Calculated electron affinity and minimum direct gap of films with (110) faces

The table below lists the electron affinity and minimum direct gap of 10 films with (110) faces, as calculated with PBE in CP2K 2026.2.

```
crystal         crystal structure              film  electron affinity (eV)  minimum direct gap (eV)
InCuSe2(110)                I-42d             6.2 Å                     4.3                      0.9
SnSiO4(110)              I4_1/amd            11.6 Å                     6.1                      1.7
HfC(110)              zinc blende             3.6 Å                     3.1                      0.7
Li3PSe2S2(110)               Fmm2            14.4 Å                     3.9                      2.0
Ge(110)                   diamond  10.1 Å, H-capped                     3.9                      0.8
TiSnS4(110)                  Imma             5.1 Å                     5.4                      0.8
SnS2(110)                   I-42d            15.2 Å                     5.1                      1.5
SiGe(110)             zinc blende  15.8 Å, H-capped                     3.5                      0.9
RbKCl2(110)                P4/mmm            13.1 Å                     1.3                      4.8
InN(110)              zinc blende             3.6 Å                     4.3                      1.2
```

No crystal in the table exceeded SnSiO4(110) in electron affinity (6.1 eV), and none fell below RbKCl2(110) (1.3 eV). Within this table, the electron affinity showed no consistent dependence on the minimum direct gap. The 3 crystals that contain tin had a mean electron affinity of 5.5 eV, compared with 3.5 eV for the others.